Table of density of states near the Fermi level and work function for films with (11-20) faces that contain phosphorus

For 15 films with (11-20) faces that contain phosphorus, the density of states near the Fermi level and work function were calculated with PBE in GPAW. The results are listed in the table below.

| crystal | crystal structure | film | DOS within 0.2 eV of the Fermi level (states/eV per atom) | work function (eV) |
|---|---|---|---|---|
| In2SbP(11-20) | – | 8 Å, P at the surface | 0.443 | 4.053 |
| YInP2(11-20) | R-3m | 6.0 Å | 0.640 | 4.160 |
| Pb2PF(11-20) | R-3m | 6.2 Å | 0.287 | 4.228 |
| Ta2AsP(11-20) | P-6m2 | 8.4 Å | 0.462 | 4.299 |
| Ti2PBr(11-20) | P-6m2 | 5.1 Å | 0.975 | 4.309 |
| TaNbP2(11-20) | P-6m2 | 5.0 Å | 0.965 | 4.395 |
| InSb2P3(11-20) | P-6m2 | 7.0 Å | 0.301 | 4.490 |
| MoP(11-20) | – | 10 Å, P at the surface | 0.910 | 4.561 |
| Mo3SbP2(11-20) | – | 10 Å, Sb at the surface | 0.790 | 4.623 |
| Al2AsP(11-20) | R-3m | 5.5 Å | 0.571 | 4.676 |
| ScAl2P3(11-20) | P-6m2 | 7.3 Å | 0.265 | 4.785 |
| Al4P2S3(11-20) | P-6m2 | 11.3 Å | 0.165 | 4.870 |
| InBP2(11-20) | P3m1 | 5.5 Å | 0.315 | 4.934 |
| Cu2PBr(11-20) | R3m | 3.6 Å | 0.431 | 4.984 |
| Co2PBr(11-20) | P-6m2 | 9.8 Å | 0.922 | 5.333 |

Of the crystals listed, Ti2PBr(11-20) has the highest density of states near the Fermi level, 0.975 states/eV per atom, and Al4P2S3(11-20) has the lowest, 0.165 states/eV per atom. Here the work function and the density of states near the Fermi level do not vary together in any recognizable way. Compare Ta2AsP(11-20) and Ti2PBr(11-20). Their work functions, 4.299 eV and 4.309 eV, are close, while their densities of states near the Fermi level, 0.462 states/eV per atom and 0.975 states/eV per atom, differ markedly.